For 20 crystals of two elements, mean nearest-neighbour distance and maximum zone-centre phonon frequency without LO shift were calculated with MACE-MPA-0 in MACE 0.3.16 and are tabulated below. Mean atomic masses are taken from the formulas rather than computed.

| crystal | structure | mean nearest-neighbour distance (Å) | max. phonon at Γ, no LO shift (cm⁻¹) | mean atomic mass (u) |
|---|---|---|---|---|
| HfZn3 | I4/mmm | 2.780 | 177.68 | 94 |
| Ga6O | R-3m | 2.113 | 506.20 | 62 |
| NiMo | Pmma | 2.595 | 201.39 | 77 |
| ZrS | rock salt | 2.618 | 227.40 | 62 |
| YCd | CsCl type | 3.250 | 115.38 | 101 |
| Ba3Sb | Fm-3m | 3.820 | 44.95 | 133 |
| AgRu | WC type | 2.744 | 161.45 | 104 |
| SmCd | CsCl type | 3.307 | 100.15 | 131 |
| SiGe | Pm | 2.390 | 402.17 | 50 |
| NbPt2 | I4/mmm | 2.775 | 180.69 | 161 |
| SiGe3 | C2/m | 2.423 | 408.82 | 61 |
| MnSi | P2_13 | 2.294 | 400.21 | 42 |
| Si3Sn13 | P3m1 | 2.730 | 315.77 | 102 |
| Ga2Au | antifluorite | 2.687 | 132.10 | 112 |
| AuPt | R-3m | 2.833 | 150.61 | 196 |
| PbSe | zinc blende | 2.973 | 121.73 | 143 |
| HfS2 | Pca2_1 | 2.503 | 330.76 | 81 |
| Ta2Mo3 | C2/m | 2.720 | 219.05 | 130 |
| SnC7 | Cm | 1.538 | 1272.37 | 25 |
| Li2Se | antifluorite | 2.620 | 340.43 | 31 |

Crystals with a larger mean nearest-neighbour distance mostly have a lower maximum zone-centre phonon frequency without LO shift. An exception is NbPt2: its mean nearest-neighbour distance is larger than that of Ga2Au (2.775 Å against 2.687 Å), yet its maximum zone-centre phonon frequency without LO shift is higher (180.69 cm⁻¹ against 132.10 cm⁻¹).